# Point defects in crystals that contain boron: calculated distance to the site's neighbours and change in volume per atom

Here are the distance to the site's neighbours and change in volume per atom I calculated for 11 point defects in crystals that contain boron, using SevenNet-0 as implemented in SevenNet.

```
crystal	crystal structure	defect	mean distance to neighbours (Å)	change in volume (%)
TiB	Pnma	Sc-doped, cell of 32 atoms	2.44	1.284
Fe3NiB4	Pm	25% C	1.63	0.298
ZrB2	P6/mmm	O-doped, cell of 24 atoms	2.02	2.448
B4AsN3	Pmm2	25% Ge	2.36	66.931
AlB2	P6/mmm	Cd-doped, cell of 24 atoms	2.57	6.176
AlBPN	P3m1	Si-doped, cell of 36 atoms	1.82	2.116
Sc3B5As8	Pm	C-doped, cell of 32 atoms	1.57	-3.047
Zr2HfMoB8	Pmmm	25% Ta	2.50	-1.820
ReB2	P6_3/mmc	W-doped, cell of 24 atoms	2.29	0.852
LiRhB2	P-6m2	C-doped, cell of 24 atoms	1.46	1.810
Rh6Sn5B2	P-62m	C-doped, cell of 26 atoms	2.14	0.270
```

Between the change in volume per atom and the distance to the site's neighbours I can see no clear relation in this table. The distance to the site's neighbours ranges from 1.46 Å for C-doped LiRhB2 up to 2.57 Å for Cd-doped AlB2.